**Effective electron mass and band gap in a set of crystals that contain aluminium**

Calculations with WC, run in Quantum ESPRESSO 7.5, provide the effective electron mass and band gap of the 10 crystals that contain aluminium listed below. The crystal structures used in these calculations had previously been relaxed with PBEsol. The mean atomic mass given in the table is derived from the composition rather than from the calculations.

| crystal | mean atomic mass (u) | electron mass (mₑ) | band gap (eV) |
|---|---|---|---|
| Sc5Al2N7 (C2/m) | 26.91 | 0.28 | 0.300 |
| InAlSb2 (R3m) | 96.33 | 0.03 | 0.335 |
| Al3GaSb4 (I-42m) | 79.71 | 0.14 | 0.767 |
| Al3Ga2InAs3P3 (P1) | 54.41 | 0.10 | 0.995 |
| ScAlIn2N4 (Pm) | 44.70 | 0.22 | 1.180 |
| AlGa2InO6 (R3) | 37.72 | 0.25 | 2.588 |
| ScAlO3 (P3m1) | 23.99 | 0.44 | 3.493 |
| YAlO3 (R32) | 32.78 | 0.48 | 4.127 |
| LaYAl2O6 (R32) | 37.78 | 1.28 | 4.558 |
| Y3AlO6 (R3) | 38.97 | 0.53 | 4.583 |

A larger band gap is usually accompanied by a larger effective electron mass in this table. Not every crystal fits. Al3Ga2InAs3P3 has a larger band gap than Sc5Al2N7 (0.995 eV against 0.300 eV), but a smaller effective electron mass (0.10 mₑ against 0.28 mₑ).

The band gap is largest for Y3AlO6, with 4.583 eV, and smallest for Sc5Al2N7, with 0.300 eV. LaYAl2O6 and Y3AlO6 have nearly the same band gap, 4.558 eV and 4.583 eV, yet their effective electron masses differ clearly, at 1.28 mₑ and 0.53 mₑ.